On the work function and maximum atomic spin moment of films with (100) faces

For 8 films with (100) faces I calculated the work function and maximum atomic spin moment with LDA, using VASP 6.6.1, and the following table sets out the results. The crystal structures had been relaxed beforehand with a different method, PBE.

| crystal | crystal structure | film | work function (eV) | max. spin moment of an atom (μB) |
|---|---|---|---|---|
| Fe2CoNi(100) | Imm2 | 7.4 Å | 4.62 | 2.9 |
| MnGaGe(100) | P4/nmm | 9.9 Å | 4.77 | 2.5 |
| Co2Rh3Ir(100) | – | 13 Å, Co at the surface | 5.09 | 1.8 |
| MnGeSn(100) | P4/nmm | 10.8 Å | 4.61 | 2.6 |
| CaMnSi(100) | P4/nmm | 3.9 Å | 2.91 | 2.9 |
| AlCo(100) | – | 8 Å, Al at the surface | 4.55 | 0.9 |
| Al2Co3Si(100) | – | 8 Å, Si at the surface | 4.78 | 0.9 |
| LaCoSi(100) | P4/nmm | 10.1 Å | 3.21 | 0.0 |

In this set, the maximum atomic spin moment and the work function appear to vary independently of each other. The mean maximum atomic spin moment is 2.7 μB for the 3 crystals that contain manganese and 1.3 μB for all others.